Density, mean nearest-neighbour distance and density of states near the Fermi level of crystals of space group P-6m2, computed values

For 10 crystals of space group P-6m2, the density, mean nearest-neighbour distance and density of states near the Fermi level given here were obtained from rev-vdW-DF2 calculations carried out with VASP 6.6.1.

| crystal | density (g/cm³) | mean nearest-neighbour distance (Å) | DOS within 0.2 eV of the Fermi level (states/eV per atom) |
|---|---|---|---|
| SnTeS | 5.9 | 2.8817 | 0.5 |
| TaNbS4 | 5.7 | 2.4767 | 0.9 |
| SiPbN2 | 6.7 | 2.0488 | 0.6 |
| TaReS4 | 7.4 | 2.4348 | 0.7 |
| Al2SbBr | 3.6 | 2.7056 | 0.2 |
| VTeSe | 6.4 | 2.6004 | 0.7 |
| VWP2I2 | 7.0 | 2.5898 | 1.2 |
| RuAsI | 7.4 | 2.6166 | 1.2 |
| TaMoSe2S2 | 6.9 | 2.5108 | 0.5 |
| BeCu2SiC2 | 4.9 | 1.9654 | 0.2 |

The density of states near the Fermi level and the density tend to rise together: where the density of states near the Fermi level is higher, the density is mostly higher too. This is not without exceptions. TaNbS4, whose density of states near the Fermi level of 0.9 states/eV per atom is higher than that of TaMoSe2S2 (0.5 states/eV per atom), has a density of 5.7 g/cm³, which is lower than the 6.9 g/cm³ of TaMoSe2S2.